**Table of mean nearest-neighbour distance and formation energy for crystals that contain titanium**

The following table contains the mean nearest-neighbour distance and formation energy of 12 crystals that contain titanium. These values were obtained by calculation with PET-OMat-S, run in UPET 0.3.1. The column of mean atomic mass followed from the formula alone and was not part of the calculated results.

```
crystal      structure  mean atomic mass (u)  mean nearest-neighbour distance (Å)  formation energy (eV/atom)
TiCrMoN3          P3m1                    40                               2.0934                     −0.7997
ZrTiN2           P-6m2                    42                               2.2005                     −1.6629
TiMoN             Cmmm                    53                               2.0190                     −0.8439
TiNi            I4/mmm                    53                               2.5118                     −0.3684
TiTaNbSi6           P2                    54                               2.5710                     −0.5181
Ti2Cu3          P4/nmm                    57                               2.5918                     −0.1265
Hf2Ti2CrN5        I4mm                    57                               2.1148                     −1.5094
Ti2Nb            P-3m1                    63                               2.8759                      0.0986
Ti2MnRh         P4/mmm                    63                               2.6036                     −0.6305
TiCoCuPd          P4mm                    69                               2.5480                     −0.3239
Ti3TlC           Pm-3m                    72                               2.3053                     −0.4721
ZrTi3Co4Sb4      P-43m                    80                               2.5643                     −0.6707
```

The mean nearest-neighbour distance ranged from 2.0190 Å for TiMoN to 2.8759 Å for Ti2Nb. The table showed a tendency for the formation energy to be higher in crystals where the mean nearest-neighbour distance was larger. One exception was Ti2MnRh, whose mean nearest-neighbour distance of 2.6036 Å was larger than the 2.5480 Å of TiCoCuPd, while its formation energy, −0.6305 eV/atom, was lower than that of TiCoCuPd, −0.3239 eV/atom. ZrTi3Co4Sb4 and Ti3TlC formed another exception. Even though ZrTi3Co4Sb4 showed a larger mean nearest-neighbour distance than Ti3TlC (2.5643 Å and 2.3053 Å), the formation energy calculated for ZrTi3Co4Sb4, −0.6707 eV/atom, was lower than the −0.4721 eV/atom calculated for Ti3TlC. With almost the same mean nearest-neighbour distance (2.0934 Å against 2.1148 Å), TiCrMoN3 and Hf2Ti2CrN5 still differed markedly in formation energy (−0.7997 eV/atom against −1.5094 eV/atom).